## Surface energy and mean nearest-neighbour distance of films with (101) faces that contain copper

What follows is a table of surface energy and mean nearest-neighbour distance for 6 films with (101) faces that contain copper, computed with EAM in LAMMPS.

| crystal | crystal structure | film | surface energy (J/m²) | mean nearest-neighbour distance (Å) |
|---|---|---|---|---|
| Cu2Ag3(101) | P4/nmm | 5.6 Å | 1.18 | 2.65 |
| TiCu(101) | P4/nmm | 11.1 Å | 1.65 | 2.60 |
| AlCu(101) | P4/mmm | 10.7 Å | 1.50 | 2.57 |
| Al4CuPt(101) | P4/mmm | 6.7 Å | 0.61 | 2.56 |
| Al3Cu2(101) | I4/mmm | 10.9 Å | 1.39 | 2.55 |
| Al2Cu(101) | I4/mcm | 11.3 Å | 1.22 | 2.51 |

Of all entries, TiCu(101) shows the highest surface energy, 1.65 J/m², and Al4CuPt(101) the lowest, 0.61 J/m². Comparing surface energy with mean nearest-neighbour distance across the table, I don't see a clear pattern.